Poisson's ratio, density and transverse speed of sound for crystals of space group Amm2

The following table gives Poisson's ratio, density and transverse speed of sound for 13 crystals of space group Amm2. These are calculated values, obtained with MACE at the MACE-MPA-0 level.

| crystal | Poisson's ratio | density (g/cm³) | transverse speed of sound (km/s) |
|---|---|---|---|
| LaTaCoAu | 0.38 | 11.44 | 1.39 |
| Ta2Co11NiMo2 | 0.30 | 11.01 | 3.10 |
| Ga3Au | 0.43 | 8.94 | 0.91 |
| Zr3CoPd2Ge3 | 0.29 | 8.41 | 2.96 |
| Zr3HfTi2N6 | 0.29 | 7.66 | 4.09 |
| Sc5HfFeSb2 | 0.27 | 5.97 | 2.63 |
| ZrHf3Al12 | 0.23 | 5.81 | 3.73 |
| TiCrH | 0.34 | 5.62 | 3.17 |
| GaIn3SbAs3 | 0.31 | 5.27 | 1.95 |
| AlGa3Sb2As2 | 0.28 | 4.91 | 2.39 |
| CaZn2CdO4 | 0.40 | 4.67 | 2.09 |
| Al3InSb2As2 | 0.30 | 4.39 | 2.39 |
| MgZn3TeS3 | 0.33 | 3.99 | 2.29 |

Of the crystals listed, LaTaCoAu has the highest density (11.44 g/cm³) and MgZn3TeS3 the lowest (3.99 g/cm³). In this table there is no clear relationship between transverse speed of sound and density. For the 3 entries that contain cobalt, the mean density is 10.29 g/cm³. The remaining entries have a mean of 5.72 g/cm³.